The table below lists the minimum direct gap and formation energy of 9 crystals that contain aluminium, calculated with PBE+D3(BJ) in GPAW 26.7.0. The column for mean atomic mass needs no calculation, since it follows from the chemical formula.

\begin{tabular}{lrrrr}
\hline
crystal & structure & minimum direct gap (eV) & formation energy (eV/atom) & mean atomic mass (u) \\
\hline
Al8Te2Se5S & Pm & 1.0 & -0.57 & 56 \\
AlBN2 & R3 & 2.1 & -0.87 & 16 \\
AlB3As4 & Imm2 & 0.7 & 0.56 & 45 \\
AlAuSe2 & Pmn2\_1 & 0.4 & -0.35 & 95 \\
AlAuCl4 & C2/m & 1.9 & -1.00 & 61 \\
LaAlO3 & R3m & 1.5 & -2.40 & 43 \\
AlB7P2N6 & Cm & 0.9 & -0.47 & 16 \\
AlCuCl4 & Cmmm & 1.3 & -1.15 & 39 \\
Al2AsP & Pmn2\_1 & 1.4 & -0.50 & 40 \\
\hline
\end{tabular}

Of all entries, LaAlO3 has the lowest formation energy at -2.40 eV/atom, and AlB3As4 the highest at 0.56 eV/atom. In general, the minimum direct gap tends to be smaller where the formation energy is higher, though not in every case.

Not every pair follows the pattern. For AlBN2 and LaAlO3, the formation energies are -0.87 eV/atom and -2.40 eV/atom, so AlBN2 has the higher formation energy, yet the minimum direct gaps are 2.1 eV and 1.5 eV, and the minimum direct gap of AlBN2 is the larger one. Averaged over the 3 crystals that contain boron, the formation energy is -0.26 eV/atom, compared with -0.99 eV/atom for the rest.